Distance to the site's neighbours and substitution energy for point defects in crystals that contain bromine

Here we look at 11 point defects in crystals that contain bromine. Their distance to the site's neighbours and substitution energy were calculated with MACE-MPA-0, using MACE, and are collected in the table.

| crystal | crystal structure | defect | mean distance to neighbours (Å) | substitution energy (eV) |
|---|---|---|---|---|
| Th2BrN2Cl | P2_1/m | Te-doped, cell of 24 atoms | 3.765 | 1.45 |
| Cs2BrCl | R-3m | S-doped, cell of 28 atoms | 3.461 | 2.45 |
| KBa2AsBr2 | P-6m2 | Ca-doped, cell of 24 atoms | 3.376 | 0.28 |
| InBr | Cmcm | Zn-doped, cell of 24 atoms | 3.119 | 1.03 |
| Y2C2IBr | – | Te-doped, sheet, cell of 24 atoms | 3.031 | 1.62 |
| SrLi4S2Br2 | P4/mmm | Hg-doped, cell of 36 atoms | 2.876 | 2.54 |
| BaSrBrN | R3m | O-doped, cell of 28 atoms | 2.753 | −3.55 |
| Ca2Br3Cl | Pm | Cu-doped, cell of 24 atoms | 2.723 | 5.65 |
| SrLi4Se2Br2 | P4/mmm | Te-doped, cell of 36 atoms | 2.661 | 0.64 |
| Ag3BrCl2 | Immm | Mg-doped, cell of 30 atoms | 2.618 | −2.81 |
| LiBr | I4/mmm | S-doped, +2% biaxial strain in the (001) plane, cell of 32 atoms | 2.413 | 2.09 |

Of the crystals in the table, Cu-doped Ca2Br3Cl has the highest substitution energy, 5.65 eV, and O-doped BaSrBrN the lowest, −3.55 eV. For this set, the substitution energy and the distance to the site's neighbours appear to be unrelated.

These are neutral defects. Their energies are for exchange of atoms with the pure elements.